The following table gives calculated values for the shear modulus, formation energy, bulk modulus and Poisson's ratio of 9 crystals that contain antimony. The calculations were carried out in MACE with MACE-MPA-0.

| crystal | structure | shear modulus (GPa) | formation energy (eV/atom) | bulk modulus (GPa) | Poisson's ratio |
|---|---|---|---|---|---|
| Ir2Sb | antifluorite | 55.2 | 0.17 | 181 | 0.362 |
| SrBiSbO6 | P312 | 38.5 | −1.81 | 77 | 0.286 |
| AlGa3SbP3 | P3m1 | 34.3 | −0.32 | 68 | 0.285 |
| Ga3SbAsP | P3m1 | 30.3 | −0.27 | 59 | 0.281 |
| Li9Sb2As | Immm | 28.2 | −0.65 | 35 | 0.181 |
| Li2ScSbS4 | C2/m | 26.8 | −1.21 | 50 | 0.271 |
| Na2BiSbO4 | C2 | 22.4 | −1.59 | 37 | 0.250 |
| SrTaZn4Sb4 | P2/m | 18.4 | −0.10 | 62 | 0.365 |
| In4SbAsN2 | Pmm2 | 16.6 | 0.13 | 67 | 0.386 |

The Poisson's ratio ranges from 0.181 for Li9Sb2As to 0.386 for In4SbAsN2. There is a general tendency for the Poisson's ratio to be higher where the bulk modulus is higher. The tendency does not hold for every pair. Compare Ir2Sb and In4SbAsN2: Ir2Sb has the higher bulk modulus (181 GPa against 67 GPa), while its Poisson's ratio is lower (0.362 against 0.386). A further exception concerns SrBiSbO6 and SrTaZn4Sb4: SrBiSbO6 has the higher bulk modulus (77 GPa against 62 GPa), yet its Poisson's ratio is lower than that of SrTaZn4Sb4 (0.286 against 0.365).